# Computed elastic constant C33, formation energy and longitudinal speed of sound for crystals of two elements

The following table holds 9 crystals of two elements together with their elastic constant C33, formation energy and longitudinal speed of sound, all calculated by me with PBEsol in the unnamed plane-wave code.

```
crystal	structure	C33 (GPa)	formation energy (eV/atom)	longitudinal speed of sound (km/s)
In2Pd	P4/mmm	159.14	-0.37	3.542
HfAl2	P6/mmm	202.64	-0.34	5.233
Al2Ir	P-62m	277.13	-0.75	5.542
NbP	I4_1md	277.69	-1.11	7.266
CuO	wurtzite	285.75	-0.44	5.462
Ti2O3	R-3c	333.28	-3.01	8.676
TaMo2	P-3m1	352.43	-0.11	5.562
MoSi2	P6_222	442.55	-0.58	8.254
TaW3	P4_2/mmc	519.29	0.06	4.862
```

Among these crystals, the longitudinal speed of sound of Ti2O3 is highest, at 8.676 km/s, while that of In2Pd is lowest, at 3.542 km/s. The longitudinal speed of sound and the formation energy tend to move in opposite directions: where the longitudinal speed of sound is higher, the formation energy is mostly lower. I note an exception in TaMo2 and In2Pd: TaMo2 has the higher longitudinal speed of sound (5.562 km/s, against 3.542 km/s for In2Pd), while its formation energy of -0.11 eV/atom is higher than the -0.37 eV/atom of In2Pd.